# Crystals that contain tungsten: calculated Fermi velocity and longitudinal speed of sound

The table below lists the Fermi velocity and longitudinal speed of sound of 7 crystals that contain tungsten, all calculated with r2SCAN in GPAW 26.7.0.

| crystal | mean Fermi velocity (×10⁵ m/s) | longitudinal speed of sound (km/s) |
|---|---|---|
| LiRu2W (Heusler) | 4.22 | 5.5 |
| WP (I4_1md) | 4.95 | 5.9 |
| Ru3W (Cu3Au type) | 5.08 | 6.3 |
| WGe (WC type) | 5.14 | 5.2 |
| WS3 (ReO3 type) | 5.42 | 6.0 |
| WSe3 (ReO3 type) | 5.93 | 4.7 |
| WB2 (P6/mmm) | 7.62 | 6.4 |

The values did not reveal any clear link between the longitudinal speed of sound and the Fermi velocity. The Fermi velocity ranged from 4.22 ×10⁵ m/s for LiRu2W to 7.62 ×10⁵ m/s for WB2, so these two crystals had the lowest and the highest Fermi velocity in the set.